# Calculated elastic constant C12 and elastic constant C44 of crystals that contain aluminium

Calculations with PBE+D3 in SIESTA give the elastic constant C12 and elastic constant C44 of the 11 crystals that contain aluminium listed below.

```json
[
  {"crystal": "AlN (wurtzite)", "C12 (GPa)": 130.2, "C44 (GPa)": 111},
  {"crystal": "Al2PN (R3m)", "C12 (GPa)": 76.5, "C44 (GPa)": 55},
  {"crystal": "AlIn2N3 (I-4m2)", "C12 (GPa)": 57.8, "C44 (GPa)": 87},
  {"crystal": "AlAs (zinc blende)", "C12 (GPa)": 51.9, "C44 (GPa)": 52},
  {"crystal": "Al5As3P2 (R3m)", "C12 (GPa)": 47.2, "C44 (GPa)": 38},
  {"crystal": "Al2AsP (R3m)", "C12 (GPa)": 47.1, "C44 (GPa)": 38},
  {"crystal": "AlGaSbP (P3m1)", "C12 (GPa)": 40.6, "C44 (GPa)": 28},
  {"crystal": "AlSb (zinc blende)", "C12 (GPa)": 40.2, "C44 (GPa)": 40},
  {"crystal": "AlGaSbAs (P3m1)", "C12 (GPa)": 39.0, "C44 (GPa)": 27},
  {"crystal": "AlInAs2 (P-4m2)", "C12 (GPa)": 26.6, "C44 (GPa)": 42},
  {"crystal": "AlIn2Sb3 (I-4m2)", "C12 (GPa)": 20.0, "C44 (GPa)": 29}
]
```

The highest elastic constant C12 belongs to AlN (130.2 GPa), the lowest elastic constant C12 to AlIn2Sb3 (20.0 GPa). Crystals with a higher elastic constant C44 mostly have a higher elastic constant C12 as well. AlInAs2 and AlGaSbP go against the tendency. With 42 GPa against 28 GPa, the elastic constant C44 of AlInAs2 is higher, while its elastic constant C12, 26.6 GPa, is lower than that of AlGaSbP, 40.6 GPa. For the elastic constant C12, the mean is 88.2 GPa over the 3 crystals that contain nitrogen and 39.1 GPa over all others.